Crystals that contain calcium: exciton binding energy and energy of the first bright exciton

Calculated exciton binding energy and energy of the first bright exciton are given for 12 crystals that contain calcium, using HSE06+BSE as implemented in VASP 6.6.1. Geometry relaxation had been carried out with HSE06 before these calculations.

\begin{tabular}{lrrr}
\hline
crystal & structure & binding energy of the lowest direct exciton (eV) & first bright exciton (eV) \\
\hline
Ca4H3F5 & P-43m & 2.08 & 4.7 \\
CaO & rock salt & 0.47 & 5.2 \\
Ca3NbVO8 & Cm & 2.04 & 3.8 \\
CaHF & P-43m & 1.58 & 3.5 \\
Ca3PbF8 & Pm-3m & 1.45 & 5.6 \\
CaHF & P4\_222 & 1.24 & 3.4 \\
Ca3Nb2O8 & C2/m & 1.22 & 4.9 \\
CaHF & half-Heusler & 1.89 & 4.7 \\
CaPbF4 & P4/mmm & 1.09 & 4.9 \\
Ca3V2O8 & C2/m & 1.81 & 4.0 \\
CaPb3F8 & Pm-3m & 1.01 & 4.8 \\
CaNbNO2 & P4mm & 0.56 & 2.9 \\
\hline
\end{tabular}

In this set, energy of the first bright exciton and exciton binding energy appear unrelated.